The table lists minimum optical phonon frequency and maximum zone-centre phonon frequency without LO shift for 9 crystals of three elements, calculated with SevenNet-0 in SevenNet 0.13.0. Unlike the other columns, the mean atomic mass is fixed by the formula alone.

\begin{tabular}{lrrr}
\hline
crystal & min. optical phonon at Γ (cm⁻¹) & max. phonon at Γ, no LO shift (cm⁻¹) & mean atomic mass (u) \\
\hline
LiCoO2 (R-3m) & 187.95 & 503 & 24 \\
ScAuO3 (C2/c) & 84.07 & 594 & 58 \\
Ni3TeO6 (R3) & 143.83 & 606 & 40 \\
AlCuF4 (R-3m) & -223.42 & 638 & 28 \\
CuPt2Mo2 (I4mm) & 62.79 & 233 & 129 \\
In2Se2S (Cm) & 33.81 & 265 & 84 \\
TaCrN2 (P-6) & 59.98 & 554 & 65 \\
NiPd3Si8 (Pm-3m) & -31.87 & 340 & 50 \\
Ga2SbAs (P3m1) & 51.55 & 198 & 84 \\
\hline
\end{tabular}

A higher maximum zone-centre phonon frequency without LO shift generally goes with a lower mean atomic mass here, though not in every case. The tendency fails for ScAuO3 compared with LiCoO2. Its maximum zone-centre phonon frequency without LO shift is higher (594 cm⁻¹ against 503 cm⁻¹), but its mean atomic mass is higher (58 u against 24 u). No crystal in the table exceeds AlCuF4 in maximum zone-centre phonon frequency without LO shift (638 cm⁻¹), and none falls below Ga2SbAs (198 cm⁻¹). If the table is split, the 3 crystals that contain oxygen come to a mean maximum zone-centre phonon frequency without LO shift of 568 cm⁻¹, the rest to 371 cm⁻¹.

Read negative phonon frequencies in the table as imaginary ones. One of them is enough to show that this form of the structure is not stable.